Using the unnamed code with r2SCAN, we computed the change in volume per atom, maximum gap near the Fermi level and distance to the site's neighbours for a set of 10 point defects in crystals that contain hafnium, listed in the table that follows.

```
crystal    crystal structure                      defect  change in volume (%)  max. gap near the Fermi level (eV)  mean distance to neighbours (Å)
Ba2ZrHfO6             P4/mmm                     4.17% F                  0.47                                3.93                           2.2302
SrHfO3                  Pnma                      25% Ta                 -1.08                                3.89                           2.0236
HfO2                  P2_1/c  Br-doped, cell of 24 atoms                  4.64                                3.27                           2.5539
ThHf2O6                P-31m                     5.56% N                  0.71                                2.91                           2.2485
HfSn3O8                 C222  Si-doped, cell of 48 atoms                 -2.47                                2.78                           1.8547
HfPbO3                   R3c  Al-doped, cell of 30 atoms                 -4.85                                2.07                           2.0071
Hf3N4                  I-43d   F-doped, cell of 28 atoms                  2.06                                1.57                           2.5632
HfNb3O6                  R-3  Se-doped, cell of 40 atoms                  2.45                                1.12                           2.5467
BaHfN2                P4/nmm  Si-doped, cell of 32 atoms                  4.31                                0.49                           2.5392
HfCu2Se3                C2/m   P-doped, cell of 24 atoms                 -1.67                                0.44                           2.5321
```

Crystals with a larger change in volume per atom mostly have a larger distance to the site's neighbours as well, though the trend is not strict. Not every crystal fits, though. Ba2ZrHfO6 with 4.17% F has a change in volume per atom of 0.47 % against -1.67 % for P-doped HfCu2Se3, but its distance to the site's neighbours, at 2.2302 Å, is smaller than the 2.5321 Å of P-doped HfCu2Se3.